# Crystals that contain indium: minimum direct gaps

This table gives the minimum direct gaps of 13 crystals that contain indium. The figures were calculated, using PBE within VASP. We take the structures as relaxed with PBEsol, a separate method from the one behind the tabulated values. Bear in mind that the mean atomic mass is a property of the formula alone and not an output of the calculations.

```
crystal           minimum direct gap (eV)  mean atomic mass (u)
Ca3In2As4 (Pnnm)                     0.24                 72.17
AlInAs2 (R3m)                        0.60                 72.91
GaInS3 (R3c)                         0.60                 56.14
In2CdSe4 (Aem2)                      0.76                 93.99
Sc2AlInN4 (Pmmm)                     0.86                 35.97
Sc3In2N5 (Immm)                      1.14                 43.45
LaIn2SbO6 (R32)                      1.41                 58.63
GaInO3 (R3c)                         1.85                 46.51
LaIn2BiO6 (R32)                      2.08                 67.35
Sc2AlInN4 (R-3m)                     2.11                 35.97
InHO2 (Pmn2_1)                       2.13                 36.96
Sc2GaInN4 (R-3m)                     2.27                 41.31
Al3InN4 (C2/m)                       3.10                 31.47
```

As a general trend, a crystal with a larger minimum direct gap tends to have a lower mean atomic mass. One case running against this is LaIn2BiO6, whose minimum direct gap (2.08 eV) exceeds that of Sc2AlInN4 (Pmmm) (0.86 eV) while its mean atomic mass (67.35 u) is higher than that of Sc2AlInN4 (Pmmm) (35.97 u). The minimum direct gap hardly separates LaIn2BiO6 (2.08 eV) from Sc2AlInN4 (R-3m) (2.11 eV). The mean atomic mass, by contrast, does: 67.35 u against 35.97 u.